Listed below are 7 crystals that contain strontium together with their volume per atom, band gap, formation energy and density. These values were obtained from r2SCAN calculations in VASP.

\begin{tabular}{lrrrrr}
\hline
crystal & structure & volume per atom (Å³) & band gap (eV) & formation energy (eV/atom) & density (g/cm³) \\
\hline
SrSn2As2 & R-3m & 28.0 & 0.0 & -0.637 & 5.63 \\
Sr3TaNb2O9 & P-3m1 & 13.2 & 0.0 & -3.155 & 6.49 \\
Sr5Pb3 & I4/mmm & 36.6 & 0.0 & -0.451 & 6.01 \\
SrAuSi3 & I4mm & 19.4 & 0.0 & -0.375 & 6.32 \\
SrS2 & Immm & 26.8 & 0.9 & -1.581 & 3.14 \\
BaSrTi2O6 & P4/mmm & 12.4 & 2.2 & -3.456 & 5.59 \\
Ba2SrCaTi4O12 & I4mm & 12.3 & 2.2 & -3.455 & 5.29 \\
\hline
\end{tabular}

The highest density in the table belongs to Sr3TaNb2O9 (6.49 g/cm³). The lowest belongs to SrS2 (3.14 g/cm³). The data indicate that band gap and density tend to move in opposite directions. A larger band gap is mostly accompanied by a lower density. The tendency is not followed by BaSrTi2O6 and SrS2. Here BaSrTi2O6 has the larger band gap, 2.2 eV compared with 0.9 eV, while its density of 5.59 g/cm³ is higher than the value of 3.14 g/cm³ for SrS2.